We start with 12 crystals that contain silicon. Their band gap, effective hole mass and effective electron mass were calculated with SCAN in VASP 6.6.1, and the table shows the results. The structures themselves come from an earlier relaxation with PBEsol, not from the method used for the properties. Do not mistake the mean atomic mass for a computed property, because it comes straight from the formula of each crystal.

```
crystal     structure  band gap (eV)  hole mass (mₑ)  electron mass (mₑ)  mean atomic mass (u)
SiSnSe4            C2            1.3            1.04                0.44                    77
Hf5SiN8         F-43m            1.4            0.71                0.30                    74
V4Co4SiGe3      P-43m            0.9            1.32                0.43                    57
Si5GeSn2         Cmm2            0.4            0.16                0.31                    56
SiSn3O8          Pmm2            1.9            1.68                0.24                    43
Si4Ge             R3m            0.8            0.20                0.27                    37
SiGe2SnO8        Cmmm            2.4            1.42                0.27                    35
Mg2SiSnN4        Ama2            1.2            1.26                0.22                    31
Si5SnC6          P3m1            1.0            0.60                0.41                    28
TiSiC2            R3m            1.6            1.37                0.71                    25
Si3GeO8          Pmmm            4.7            1.26                0.43                    24
Si3N4          P6_3/m            5.0            1.02                0.49                    20
```

At one end of the range is TiSiC2, whose effective electron mass is largest in the table at 0.71 mₑ, and at the other end is Mg2SiSnN4, whose effective electron mass is smallest, at 0.22 mₑ. In this table the effective electron mass and the mean atomic mass show no clear relation to each other. The mean effective electron mass is 0.32 mₑ for the 6 crystals that contain tin and 0.44 mₑ for all other crystals in the table.